Crystals that contain aluminium: calculated density and mean nearest-neighbour distance

We report the density and mean nearest-neighbour distance of 14 crystals that contain aluminium. Every value results from a calculation with PBEsol in the unnamed plane-wave code.

| crystal | structure | density (g/cm³) | mean nearest-neighbour distance (Å) |
|---|---|---|---|
| BaAl2Pb3Bi2O12 | I4mm | 8.914 | 2.12 |
| Al2HgTe4 | P-42m | 5.740 | 2.67 |
| AlGa2BAs4 | P3m1 | 4.857 | 2.31 |
| BaAlGaO4 | P6_3 | 4.642 | 1.92 |
| Al2Cu | P-3m1 | 4.540 | 2.54 |
| Al2InSb2P | P3m1 | 4.420 | 2.59 |
| TiAlC2 | P4/mmm | 4.178 | 2.14 |
| ScAl3O6 | R3 | 3.992 | 1.89 |
| Al3In2As2P3 | Cm | 3.957 | 2.42 |
| Al4SbAs3 | P-43m | 3.875 | 2.50 |
| Al8TeSe3O8 | C2/m | 3.835 | 1.99 |
| TiAlCN | P3m1 | 3.831 | 2.00 |
| TiAl5 | P-3m1 | 3.113 | 2.80 |
| AlSiP3 | Pnma | 2.813 | 2.26 |

- The density ranges from 2.813 g/cm³ for AlSiP3 to 8.914 g/cm³ for BaAl2Pb3Bi2O12.
- The mean nearest-neighbour distance and the density show no clear relation in this table.
- BaAl2Pb3Bi2O12 and TiAlC2 show that a similar mean nearest-neighbour distance (2.12 Å, 2.14 Å) does not imply a similar density (8.914 g/cm³, 4.178 g/cm³).